We calculated the transverse speed of sound, formation energy and Young's modulus of 18 crystals that contain nickel with MACE-MPA-0, running the calculations in MACE 0.3.16. The table gathers the results.

```
crystal       structure  transverse speed of sound (km/s)  formation energy (eV/atom)  Young's modulus (GPa)
NiCuRu2            P3m1                              3.10                      0.1382                  261.3
Co2Ni3Cu             Cm                              3.09                      0.0399                  220.4
Fe7CoNi5Pd         P4mm                              2.91                     -0.0170                  189.2
Mn2CoNi          P4/mmm                              3.28                     -0.0540                  212.1
CoNi3PtGe          P3m1                              1.99                     -0.0940                  125.6
Ni6PtSn          P4/mmm                              2.76                     -0.1113                  218.4
GdCo4Ni            Cmmm                              2.61                     -0.1222                  161.8
NiPtMo             Imm2                              2.98                     -0.2544                  320.4
NbVNi6             C2/m                              3.38                     -0.2592                  255.4
LaNi4Au           P-6m2                              2.20                     -0.2944                  126.5
AlFeNiRu          F-43m                              3.02                     -0.3048                  192.0
Ni3IrSiGe3           Pm                              2.58                     -0.3722                  159.7
Ni2IrSi6         I4/mmm                              2.69                     -0.4124                  124.8
Ni3Si        Cu3Au type                              3.51                     -0.4426                  251.7
NiPd2PtGe2        P-4m2                              1.73                     -0.4597                   94.3
Ni6Pd2Si7Ge          Pm                              3.15                     -0.4778                  174.2
HfAlNi6          P4/mmm                              3.08                     -0.4874                  231.7
NiPt3Si2Ge2          Pm                              2.23                     -0.5335                  152.6
```

For transverse speed of sound, the table runs from 1.73 km/s for NiPd2PtGe2 up to 3.51 km/s for Ni3Si. A crystal with a higher transverse speed of sound will, more often than not, also have a higher Young's modulus. The trend breaks for Mn2CoNi and NiPtMo: Mn2CoNi has a higher transverse speed of sound (3.28 km/s, against 2.98 km/s for NiPtMo), but the Young's modulus of Mn2CoNi is lower, at 212.1 GPa against 320.4 GPa. A second case worth looking at involves Ni6Pd2Si7Ge and Ni6PtSn. Here Ni6Pd2Si7Ge has the higher transverse speed of sound, with 3.15 km/s against 2.76 km/s for Ni6PtSn. Its Young's modulus, however, is lower, at 174.2 GPa compared with 218.4 GPa for Ni6PtSn. If we take only the crystals that contain germanium, there are 5 of them, and their mean transverse speed of sound is 2.34 km/s. The remaining ones come to 2.97 km/s. Compare NiPtMo and AlFeNiRu. Their transverse speed of sound is almost identical (2.98 km/s and 3.02 km/s), while their Young's modulus differs clearly (320.4 GPa and 192.0 GPa).